Results: band gap and mean nearest-neighbour distance of single layers that contain selenium

In the table, 12 single layers that contain selenium are listed together with their band gap and mean nearest-neighbour distance, obtained from r2SCAN+D3(BJ) calculations performed in VASP.

```
crystal,band gap (eV),mean nearest-neighbour distance (Å)
Ga4TeSe3,2.10,2.47
Sb6Te7Se2,0.91,2.92
NbSeSBr2,1.48,2.46
GaInSe2,2.02,2.56
TiSn2Se3S3,0.34,2.53
HfPtSe2S2,0.82,2.47
GaTlTeSe,1.57,2.66
ZrSnSe4,0.00,2.69
Mo4Te2SeS5,1.52,2.46
ScSbTe2Se,1.21,2.85
NbW3Se4S4,0.00,2.45
As2Se3,0.88,2.47
```

Of the crystals listed, Sb6Te7Se2 has the largest mean nearest-neighbour distance, 2.92 Å, and NbW3Se4S4 has the smallest mean nearest-neighbour distance, 2.45 Å. No clear relation between band gap and mean nearest-neighbour distance is apparent in this table.